## Computed density and mean nearest-neighbour distance of crystals of space group P6_3/mmc

Below are 13 crystals of space group P6_3/mmc. For each, the density and mean nearest-neighbour distance were calculated with PET-OMAD-S, using UPET.

| crystal | density (g/cm³) | mean nearest-neighbour distance (Å) |
|---|---|---|
| Pd | 12.130 | 2.7300 |
| TaGa | 9.616 | 2.5319 |
| Ni2Ge | 9.216 | 2.3641 |
| Zr2TlC | 9.178 | 2.5039 |
| Nb2BAs | 7.718 | 2.3691 |
| BaRuO3 | 7.183 | 2.1571 |
| InTlS2 | 6.824 | 2.7652 |
| MgSn3 | 6.355 | 3.2309 |
| Sc2Ge | 4.783 | 2.7913 |
| Ti2S | 4.568 | 2.4379 |
| Ti3Al | 4.390 | 2.7968 |
| Na2MgPb | 4.066 | 3.1342 |
| NaAlO2 | 3.028 | 1.9783 |

No clear connection between the density and the mean nearest-neighbour distance can be seen here.